The table lists density, volume per atom and shortest interatomic distance for 8 crystals of two elements, calculated with PBE in the unnamed code.

```
crystal            density (g/cm³)  volume per atom (Å³)  shortest distance (Å)
AgI (zinc blende)             5.35                 36.39                  2.870
InSb (P3_121)                 6.02                 32.64                  2.900
TaAs (I4_1md)                12.08                 17.59                  2.622
NbP (I4_1md)                  6.43                 16.00                  2.542
BeS (zinc blende)             2.35                 14.49                  2.111
HfC (rock salt)              12.57                 12.58                  2.326
AlCo (CsCl type)              6.15                 11.60                  2.470
BeO (wurtzite)                2.96                  7.01                  1.656
```

The shortest interatomic distance ranges from 1.656 Å for BeO to 2.900 Å for InSb. The volume per atom and the shortest interatomic distance tend to increase together across the table. BeS and AlCo go against this: BeS has the larger volume per atom (14.49 Å³ against 11.60 Å³), yet its shortest interatomic distance is smaller, 2.111 Å against 2.470 Å.